Computed shear modulus, elastic constant C13 and elastic constant C33 of crystals of three elements

Tabulated are calculated shear modulus, elastic constant C13 and elastic constant C33 (r2SCAN, the unnamed code) for 9 crystals of three elements.

| crystal | structure | shear modulus (GPa) | C13 (GPa) | C33 (GPa) |
|---|---|---|---|---|
| WMoC | I-4m2 | 187.44 | 179.73 | 522 |
| ThRb2F6 | P-62m | 20.43 | 23.31 | 125 |
| VWN2 | P-6m2 | 239.22 | 190.62 | 835 |
| MgHgTe2 | R3m | 13.53 | 25.20 | 61 |
| AlGaBi2 | P3m1 | 24.85 | 19.16 | 95 |
| GaIn5As6 | P31m | 30.63 | 30.26 | 121 |
| ZnWN2 | P6_3/mmc | 126.28 | 130.91 | 514 |
| Rb5Ca2As3 | I4/mmm | 12.88 | 10.80 | 36 |
| Cs2PdC2 | P-3m1 | 12.30 | 10.05 | 206 |

Extremes of shear modulus: VWN2 at 239.22 GPa and Cs2PdC2 at 12.30 GPa. Shear modulus and elastic constant C13 tend to increase together across the table. Counter to this, the elastic constant C13 of AlGaBi2 (19.16 GPa) is lower than that of MgHgTe2 (25.20 GPa), although AlGaBi2 has the higher shear modulus (24.85 GPa against 13.53 GPa). Crystals that contain tungsten (3 in total) average 184.31 GPa in shear modulus, the others 19.10 GPa.